Table of maximum atomic spin moments for crystals that contain vanadium

This table holds calculated maximum atomic spin moments for 9 crystals that contain vanadium. The method is PBE, and the program is CP2K 2026.2. The geometries come from an earlier relaxation with PBEsol, not from the method used for the values. The mean atomic mass is not a calculated result. It follows from the formula.

```
crystal          mean atomic mass (u)  max. spin moment of an atom (μB)
KNa2VF6 (Fm-3m)                  25.0                               2.0
ZrHfV2O8 (Pm)                    41.6                               1.1
TaVCo2 (P4/mmm)                  87.4                               0.5
HfVO4 (P-4m2)                    48.9                               1.2
LuVAg (I4mm)                    111.3                               2.8
VCdO3 (P4mm)                     42.3                               0.8
V3RuO8 (C2/m)                    31.8                               0.0
NbV2MoO8 (Cmmm)                  34.9                               1.5
V2CuO6 (P-1)                     29.0                               0.7
```

Sorting by mean atomic mass does not bring the maximum atomic spin moment into any clear order.